Values of lattice parameter a, Fermi velocity and maximum atomic spin moment in crystals with the Heusler structure that contain tin

Here we report calculated lattice parameter a, Fermi velocity and maximum atomic spin moment for 9 crystals with the Heusler structure that contain tin. All values come from PBEsol calculations run in GPAW 26.7.0.

| crystal | a (Å) | mean Fermi velocity (×10⁵ m/s) | max. spin moment of an atom (μB) |
|---|---|---|---|
| Co2NiSn | 5.8501 | 2.25 | 1.09 |
| CoNi2Sn | 5.8591 | 2.00 | 1.34 |
| MnAg2Sn | 6.5601 | 7.05 | 3.76 |
| VRh2Sn | 6.2387 | 1.76 | 1.52 |
| NiRh2Sn | 6.1191 | 1.87 | 0.60 |
| MnCo2Sn | 5.9057 | 5.25 | 3.03 |
| VFe2Sn | 5.9122 | 1.44 | 0.59 |
| MnNi2Sn | 5.9600 | 4.43 | 3.37 |
| MnRh2Sn | 6.2186 | 4.13 | 3.64 |

Broadly, where the maximum atomic spin moment is larger, the Fermi velocity is higher too. The trend does not hold for VRh2Sn and Co2NiSn. Although the maximum atomic spin moment of VRh2Sn is larger (1.52 μB versus 1.09 μB), its Fermi velocity (1.76 ×10⁵ m/s) is lower than that of Co2NiSn (2.25 ×10⁵ m/s). The mean maximum atomic spin moment is 3.45 μB among the 4 entries that contain manganese and 1.03 μB among those that do not. The maximum atomic spin moment ranges from 0.59 μB for VFe2Sn to 3.76 μB for MnAg2Sn.